Point defects in crystals that contain antimony: calculated defect formation energy and maximum shift of a host atom

The defect formation energy and maximum shift of a host atom given below for 15 point defects in crystals that contain antimony were obtained from PET-OMAD-S calculations performed with UPET 0.3.1.

| crystal | crystal structure | defect | defect formation energy (eV) | max. shift of a host atom (Å) |
|---|---|---|---|---|
| GaInSbP | R3m | In interstitial, cell of 29 atoms | 1.161 | 2.6 |
| Sb4Te5Se | – | Sb vacancy (next to 2 Se and 4 Te), sheet, cell of 19 atoms | 1.282 | 2.6 |
| AlBSb2 | R3m | B vacancy, cell of 27 atoms | -1.190 | 1.7 |
| AlIn2SbP2 | I4mm | Sb-on-P antisite (next to 5 In), cell of 30 atoms | -0.051 | 1.7 |
| GaInBiSb | R3m | In vacancy, cell of 27 atoms | 0.875 | 0.6 |
| GeSb2Te2Se2 | – | Sb vacancy (next to 6 Te), sheet, cell of 27 atoms | 0.596 | 0.5 |
| ZrGeSb | P4/nmm | Zr interstitial, cell of 25 atoms | 2.252 | 0.4 |
| Ga2InSbAs2 | P3m1 | In-on-As antisite (next to 1 Ga and 3 In), cell of 24 atoms | 1.962 | 0.3 |
| AlInSbN | P3m1 | In-on-Sb antisite, cell of 36 atoms | 0.780 | 0.2 |
| Ga4SbAs2P | P3m1 | As-on-Ga antisite (next to 3 As and 1 P), cell of 32 atoms | 1.739 | 0.1 |
| Ga6SbAsP4 | C222 | As-on-P antisite (site 2 of 2), cell of 48 atoms | 0.129 | 0.1 |
| GaInSb2 | P-4m2 | Li interstitial, cell of 33 atoms | -0.737 | 0.1 |
| Ga2In2Sb3As | R3m | As-on-In antisite (site 2 of 2), cell of 32 atoms | 0.875 | 0.0 |
| AlIn2Sb2As | P3m1 | As-on-In antisite (next to 4 Sb), cell of 24 atoms | 0.949 | 0.0 |
| Al3GaSb2P2 | P-4m2 | Al-on-Ga antisite, cell of 32 atoms | 0.019 | 0.0 |

We find no consistent trend linking the maximum shift of a host atom to the defect formation energy among the entries listed. Taking the 5 entries that contain aluminium separately, we obtain a mean defect formation energy of 0.101 eV, against 1.013 eV for the rest of the table. Only neutral defects were treated, with the pure elements taken as the source and sink of exchanged atoms.